**Comparison of crystals of space group Pnnm by band gap, heat capacity at 300 K, shear modulus and entropy at 298 K**

We calculated the band gap, heat capacity at 300 K, shear modulus and entropy at 298 K for 14 crystals of space group Pnnm using PBEsol in VASP, and the results are gathered in the table.

```
crystal  band gap (eV)  isobaric heat capacity at 300 K (J/(K·mol of atoms))  shear modulus (GPa)  entropy at 298 K (J/(K·mol of atoms))
FeP2               0.4                                                  20.1                  166                                  16.75
OsP2               0.8                                                  20.7                  165                                  20.46
RuP2               0.5                                                  20.7                  148                                  19.14
FeS2               0.9                                                  20.3                  139                                  16.86
OsAs2              0.7                                                  23.1                  128                                  28.51
FeAs2              0.2                                                  22.6                  123                                  25.35
FeSe2              0.3                                                  22.8                  103                                  25.53
FeTe2              0.0                                                  23.7                   82                                  31.26
CoSe2              0.0                                                  24.1                   62                                  30.57
CoTe2              0.0                                                  24.7                   50                                  36.01
CuSe2              0.0                                                  24.7                   29                                  38.84
CdCl2              2.6                                                  24.4                   14                                  40.14
CaBr2              4.5                                                  24.7                   10                                  45.23
CaI2               3.3                                                  25.0                    8                                  50.71
```

- The shear modulus mostly runs against the entropy at 298 K. Crystals whose entropy at 298 K is higher generally show a lower shear modulus.
- OsP2 runs against this trend. Its entropy at 298 K is higher than that of FeS2 (20.46 J/(K·mol of atoms) against 16.86 J/(K·mol of atoms)), yet its shear modulus is higher (165 GPa against 139 GPa).
- At 166 GPa, FeP2 tops the table in shear modulus, while CaI2 sits at the bottom with 8 GPa.